Mean nearest-neighbour distance and Debye temperature for a set of crystals that contain niobium

The table lists the mean nearest-neighbour distance and Debye temperature of 10 crystals that contain niobium. All values were calculated with PET-OMat-S in UPET.

```
crystal      structure  mean nearest-neighbour distance (Å)  elastic Debye temperature (K)
K2Li8NbVO10         P1                                 1.98                          558.1
TiTa2NbO8         C2/m                                 2.03                          506.4
Nb2Cr2CN          P4mm                                 2.04                          621.5
Ta2NbCN2          Amm2                                 2.12                          554.2
TaNb2VN4           R3m                                 2.14                          447.7
TiNb3N4           R-3m                                 2.19                          550.2
HfTiNb2Si4          Pm                                 2.52                          513.2
TaNb3As2P2        Pmm2                                 2.57                          441.9
NbAl2Ru3         P-3m1                                 2.63                          471.4
Nb2Co3Ru3        P-4m2                                 2.65                          440.0
```

- The mean nearest-neighbour distance and the Debye temperature tend to move in opposite directions. Where the mean nearest-neighbour distance is larger, the Debye temperature is mostly lower.
- Compare Ta2NbCN2 with TiTa2NbO8. The mean nearest-neighbour distance is larger for Ta2NbCN2 (2.12 Å) than for TiTa2NbO8 (2.03 Å). Still, the Debye temperature of Ta2NbCN2 is higher, at 554.2 K against 506.4 K.
- At the top of the range in mean nearest-neighbour distance stands Nb2Co3Ru3, with 2.65 Å. At the bottom stands K2Li8NbVO10, with 1.98 Å.